The unnamed code was used with r2SCAN to calculate densities of states near the Fermi level. The calculations cover 14 crystals that contain manganese. The table below gives the results. The crystal structures were relaxed beforehand with LDA. The chemical formula alone gives the mean atomic mass. It is listed for reference, not as a calculated result.

```
crystal	DOS within 0.2 eV of the Fermi level (states/eV per atom)	mean atomic mass (u)
MnZnS2 (P4/mmm)	0.2	46.1
MnRhP4 (P2/m)	0.3	47.0
MnMoN2 (P6_3/mmc)	0.3	44.7
La2Mn3AuSi4 (P-4m2)	0.4	75.2
Mn2FeCoB4 (Pm)	0.4	33.5
Mn2SeO (I-4m2)	0.4	51.2
Mn2FeCo (Pmmm)	0.5	56.2
CaMn2AsP (P3m1)	0.6	51.2
Mn6ZnGeC2 (P4/mmm)	0.6	49.2
Mn2CoPd (Pmmm)	0.8	68.8
Mn2CoRu (Pmmm)	0.9	67.5
Mn3Pd (Pmm2)	1.2	67.8
MnCoNi3Pt3 (P-4m2)	1.2	109.4
Mn3Co4 (R-3m)	1.5	57.2
```

In this table, a higher mean atomic mass tends to go with a higher density of states near the Fermi level. The tendency has exceptions. Compare La2Mn3AuSi4 with Mn3Co4. The mean atomic mass is 75.2 u for La2Mn3AuSi4 and 57.2 u for Mn3Co4, so it is higher for La2Mn3AuSi4. The density of states near the Fermi level is 0.4 states/eV per atom for La2Mn3AuSi4 and 1.5 states/eV per atom for Mn3Co4, which is lower for La2Mn3AuSi4. Of the crystals in the table, 6 contain cobalt. Their mean density of states near the Fermi level is 0.9 states/eV per atom. For the rest the mean is 0.5 states/eV per atom. Of all crystals in the table, Mn3Co4 has the highest density of states near the Fermi level, with 1.5 states/eV per atom. MnZnS2 has the lowest, with 0.2 states/eV per atom. For Mn2FeCo the mean atomic mass is 56.2 u, and for Mn3Co4 it is 57.2 u. These are close. The density of states near the Fermi level is 0.5 states/eV per atom and 1.5 states/eV per atom, which is a clear difference.